**Formation energy, volume per atom and maximum zone-centre phonon frequency without LO shift of crystals of space group P-4m2**

Below are formation energy, volume per atom and maximum zone-centre phonon frequency without LO shift for 13 crystals of space group P-4m2. They come from calculations with PBE, carried out in CP2K.

| crystal | formation energy (eV/atom) | volume per atom (Å³) | max. phonon at Γ, no LO shift (cm⁻¹) |
|---|---|---|---|
| SiGe2Pb | 0.212 | 27.3 | 339 |
| GePb3 | 0.267 | 38.6 | 161 |
| TaSiGe2 | 0.692 | 24.0 | 309 |
| RbCaScN2 | -0.602 | 24.4 | 536 |
| Al2SbAs | -0.311 | 26.9 | 350 |
| Ge3C | 0.549 | 17.8 | 529 |
| Cd2SeS | -0.675 | 28.0 | 236 |
| RbCaInP2 | -0.559 | 35.4 | 305 |
| LuTaO4 | -3.066 | 11.4 | 649 |
| HfSnO4 | -2.428 | 11.8 | 649 |
| TaAlO4 | -2.747 | 10.0 | 747 |
| ZrNbO4 | -2.829 | 11.2 | 630 |
| GaAlP2 | -0.553 | 20.9 | 424 |

GePb3 has the largest volume per atom here, at 38.6 Å³, and TaAlO4 the smallest, at 10.0 Å³. There is a tendency for the maximum zone-centre phonon frequency without LO shift to go down as the volume per atom goes up, with some exceptions. Compare RbCaScN2 and GaAlP2: volume per atom 24.4 Å³ and 20.9 Å³, maximum zone-centre phonon frequency without LO shift 536 cm⁻¹ and 424 cm⁻¹. Here the crystal with the larger volume per atom has the higher maximum zone-centre phonon frequency without LO shift, against the trend. A further exception is Al2SbAs compared with TaSiGe2. Although Al2SbAs has a larger volume per atom (26.9 Å³ versus 24.0 Å³), its maximum zone-centre phonon frequency without LO shift of 350 cm⁻¹ is higher than the 309 cm⁻¹ found for TaSiGe2.